This table holds net spin moment per atom and formation energy of 15 crystals of space group Pmm2, all worked out by calculation in VASP with PBE.

```
crystal	net moment per atom (μB)	formation energy (eV/atom)
Zn6Co2Ir9B5	0.0	-0.21
Ti2TaCo8Ni	0.5	-0.27
Fe3Ni4Pd2Pt3	1.1	-0.12
ZrTaAl4Co6	0.2	-0.46
Co7W	1.1	0.06
V3Cr3B8	0.0	-0.67
Lu4CoSn8	0.0	-0.43
MnFe2Ni7Pt2	1.2	-0.16
Fe2CoPt	1.9	-0.11
Fe2Ni3Pd2Ru	1.2	0.05
FeCoNi2PdPt3	1.0	-0.10
Ba3NiAgHg9	0.0	-0.31
Ti3Mn3Si8	0.0	-0.23
TaVCN	0.0	-0.63
Lu4FeGe8	0.1	-0.53
```

Co7W has the highest formation energy in the table, at 0.06 eV/atom, and V3Cr3B8 the lowest, at -0.67 eV/atom. As a rule, though with exceptions, a crystal with a larger net spin moment per atom here also has a higher formation energy. ZrTaAl4Co6 and Zn6Co2Ir9B5 are an exception. The net spin moment per atom of ZrTaAl4Co6, 0.2 μB, exceeds that of Zn6Co2Ir9B5, 0.0 μB, yet the formation energy of ZrTaAl4Co6 is lower: -0.46 eV/atom against -0.21 eV/atom. Lu4FeGe8 and Ti3Mn3Si8 give one more counter-example. With the larger net spin moment per atom of the two, 0.1 μB against 0.0 μB, Lu4FeGe8 still has the lower formation energy: -0.53 eV/atom against -0.23 eV/atom.